**Calculated density, Fermi velocity and volume per atom of crystals that contain zirconium**

The following table holds calculated density, Fermi velocity and volume per atom for 17 crystals that contain zirconium. We run all calculations with RPBE in SIESTA 5.4.2.

| crystal | structure | density (g/cm³) | mean Fermi velocity (×10⁵ m/s) | volume per atom (Å³) |
|---|---|---|---|---|
| Zr2CuPt | P4/mmm | 9.89 | 3.48 | 18.505 |
| ZrN | rock salt | 7.07 | 10.06 | 12.361 |
| ZrMoN2 | P-3m1 | 7.88 | 3.42 | 11.336 |
| ZrTiSi2 | Pmmm | 4.83 | 4.12 | 16.775 |
| Zr2AgPt | P4/mmm | 10.07 | 3.53 | 20.002 |
| Zr2NiPt | P4/mmm | 10.04 | 3.84 | 18.036 |
| Zr2Zn | I4/mmm | 6.55 | 3.15 | 20.956 |
| ZrW | Cmmm | 12.05 | 4.92 | 18.949 |
| Zr2Au | I4/mmm | 9.65 | 4.13 | 21.770 |
| ZrW2Mo | P2/m | 13.17 | 4.76 | 17.484 |
| Zr2Ag | I4/mmm | 7.28 | 4.02 | 22.064 |
| Zr2CN | R-3m | 6.74 | 7.98 | 12.836 |
| ZrHfSi2 | Pmmm | 7.34 | 4.16 | 18.431 |
| ZrTaC | R3m | 10.00 | 3.96 | 15.730 |
| Zr2Cu | I4/mmm | 6.82 | 3.92 | 19.968 |
| ZrC | NiAs type | 6.48 | 7.10 | 13.234 |
| ZrNbSi2 | Pmmm | 5.77 | 5.15 | 17.285 |

At the top of the range for density stands ZrW2Mo with 13.17 g/cm³. At the bottom stands ZrTiSi2 with 4.83 g/cm³. Across the table, volume per atom and density vary without a clear pattern between them. We get the density by dividing the mean atomic mass by the volume per atom. If the mass is in u and the volume in Å³, a factor of 1.6605 converts the result to g/cm³. On average, the density comes to 5.98 g/cm³ for the 3 crystals that contain silicon and to 8.84 g/cm³ for the rest. Each step down the group in Zr2Cu 6.82 g/cm³, Zr2Ag 7.28 g/cm³, Zr2Au 9.65 g/cm³ brings a rise in the density. ZrW2Mo and ZrNbSi2 show that a similar volume per atom (17.484 Å³ and 17.285 Å³) can go with clearly different densities (13.17 g/cm³ and 5.77 g/cm³). RPBE usually gives volumes slightly larger than measured, and so densities slightly too low.